## Crystals of space group C2: calculated band gaps

For 11 crystals of space group C2, the band gaps were calculated with PW91 using VASP, and the results are collected in the table below. These calculations start from structures that had already been relaxed with PBEsol. The calculations do not produce the mean atomic mass, which is determined by the formula of each crystal.

| crystal | band gap (eV) | mean atomic mass (u) |
|---|---|---|
| Na4TiSnO6 | 3.05 | 29.54 |
| Na8Ti3SnO12 | 3.00 | 26.59 |
| Na8TiSn3O12 | 2.90 | 32.50 |
| SiGeSn2O8 | 2.70 | 38.84 |
| LiAgP2S6 | 1.21 | 36.91 |
| Al3In4As7 | 0.59 | 76.05 |
| In2Au2S3O3 | 0.43 | 76.78 |
| Al2GaIn4As7 | 0.39 | 79.10 |
| InTlTe5 | 0.23 | 136.74 |
| TaNb3P4 | 0.00 | 72.95 |
| Ga3In4As7 | 0.00 | 85.21 |

For the 4 entries that contain tin, the mean band gap comes to 2.91 eV. For all other entries it is 0.41 eV. As a rule, though not in every case, the band gap is smaller where the mean atomic mass is higher. For Al2GaIn4As7 and TaNb3P4 the pattern is reversed: Al2GaIn4As7 has the higher mean atomic mass (79.10 u vs 72.95 u) but the larger band gap (0.39 eV vs 0.00 eV).